Mean nearest-neighbour distance and formation energy of crystals of three elements

Here you find calculated mean nearest-neighbour distance and formation energy for 15 crystals of three elements. The method is PBE, and the program is VASP 6.6.1.

| crystal | structure | mean nearest-neighbour distance (Å) | formation energy (eV/atom) |
|---|---|---|---|
| Pt6SiSn2 | P-6 | 2.5447 | -0.3955 |
| MgGe2O5 | Cmcm | 1.8858 | -1.8814 |
| CsBSe3 | P2_1/c | 2.3996 | -0.5873 |
| AlCuRu2 | Pmm2 | 2.6151 | -0.0651 |
| Ga3In4As7 | R3m | 2.5640 | -0.2592 |
| In2CdTe4 | Ama2 | 2.8307 | -0.3653 |
| NaCuHg | P-6m2 | 2.8513 | 0.0472 |
| TiWSn6 | C2/m | 2.9565 | 0.3503 |
| Ta5Nb5Si6 | I-4 | 2.5720 | -0.6534 |
| GeSn3O8 | Immm | 1.9921 | -1.6046 |
| VMoP2 | Imm2 | 2.4196 | -0.7614 |
| LaBiO3 | R3c | 2.2959 | -2.3225 |
| K2Ba3Sr3 | R3m | 4.3061 | 0.1012 |
| HfSnO4 | R-3m | 2.1934 | -2.4280 |
| Na2ZnSe2 | Ibam | 2.6765 | -0.9357 |

Compare the formation energy and mean nearest-neighbour distance columns. Mostly, where the formation energy is higher, the mean nearest-neighbour distance is larger too. Not all crystals follow it. Pt6SiSn2 has a higher formation energy than Na2ZnSe2, -0.3955 eV/atom versus -0.9357 eV/atom. Its mean nearest-neighbour distance, however, is smaller: 2.5447 Å versus 2.6765 Å. MgGe2O5 and HfSnO4 are also an exception. MgGe2O5 has the higher formation energy (-1.8814 eV/atom against -2.4280 eV/atom). But its mean nearest-neighbour distance is smaller: 1.8858 Å against 2.1934 Å. Of all crystals in the table, K2Ba3Sr3 has the largest mean nearest-neighbour distance (4.3061 Å). MgGe2O5 has the smallest mean nearest-neighbour distance (1.8858 Å).